### Distance to the site's neighbours, density of states near the Fermi level and change in volume per atom results for point defects in crystals that contain rhodium

This record gives calculated distance to the site's neighbours, density of states near the Fermi level and change in volume per atom for 9 point defects in crystals that contain rhodium. The calculations were run in the unnamed plane-wave code with r2SCAN.

```
crystal     crystal structure                      defect  mean distance to neighbours (Å)  DOS within 0.4 eV of the Fermi level (states/eV per atom)  change in volume (%)
MnAl2FeRh4             P4/mmm  Zn-doped, cell of 32 atoms                           2.6193                                                       0.22                  0.19
RhGe                    P2_13  Sn-doped, cell of 32 atoms                           2.8896                                                       0.28                  1.15
CuRh2Si               Heusler  Pd-doped, cell of 32 atoms                           2.5566                                                       0.36                  0.33
Rh3Pb2S2                 R-3m  Cd-doped, cell of 28 atoms                           2.8811                                                       0.39                 -0.91
ThRh2Si2               I4/mmm  Ga-doped, cell of 25 atoms                           2.5045                                                       0.51                  0.76
Zr2AlRh4Pb               R-3m  Ta-doped, cell of 32 atoms                           2.6424                                                       0.51                 -0.40
Ti2Rh                  I4/mmm                    5.56% Nb                           2.9064                                                       0.56                  0.54
Rh2Ru5                   C2/m  Ir-doped, cell of 35 atoms                           2.6882                                                       1.02                  0.10
CrRh3              Cu3Au type                    16.7% Pt                           2.6879                                                       1.03                  1.13
```

Of all entries, Ti2Rh with 5.56% Nb had the largest distance to the site's neighbours (2.9064 Å) and Ga-doped ThRh2Si2 the smallest (2.5045 Å). The density of states near the Fermi level did not follow the distance to the site's neighbours in any evident way.